For 13 point defects in crystals that contain aluminium we compute the maximum gap near the Fermi level, distance to the site's neighbours and change in volume per atom with r2SCAN in the unnamed plane-wave code. The table gives the values.

```
crystal	crystal structure	defect	max. gap near the Fermi level (eV)	mean distance to neighbours (Å)	change in volume (%)
AlAgHg2S4	I-42m	Pb-doped, cell of 40 atoms	0.923	2.85	2.77
AlP	zinc blende	3.7% Br	1.910	2.73	0.61
Zn3Al2Se6	R3	Bi-doped, cell of 44 atoms	1.635	2.66	1.58
Al6InSb7	R3m	Ga-doped, cell of 56 atoms	1.216	2.65	-0.73
Al2Ga4AsP5	Pmm2	25% Cd	1.401	2.57	3.67
AlGa2P3	P3m1	Cd-doped, cell of 36 atoms	1.547	2.51	1.13
AlInP2	R3m	Zn-doped, cell of 52 atoms	1.632	2.37	-1.09
GaAlP2	R3m	14.3% Si	1.836	2.29	-1.07
ScAlN2	P-3m1	Sn-doped, cell of 48 atoms	0.839	2.19	0.18
LaAlO3	R-3c	7.14% Pb	2.798	2.19	3.79
ScAlGaInO6	R3	Zr-doped, cell of 40 atoms	3.678	2.13	1.20
AlGaIn2O6	P-6m2	Zn-doped, cell of 40 atoms	2.136	1.99	1.06
AlN	wurtzite	6.25% O	4.472	1.95	1.02
```

LaAlO3 with 7.14% Pb has the largest change in volume per atom in the table (3.79 %), and Zn-doped AlInP2 has the smallest change in volume per atom (-1.09 %). We find no clear connection between the maximum gap near the Fermi level and the change in volume per atom here. Close values of the maximum gap near the Fermi level (1.635 eV for Bi-doped Zn3Al2Se6, 1.632 eV for Zn-doped AlInP2) do not bring close values of the change in volume per atom, which are 1.58 % and -1.09 %.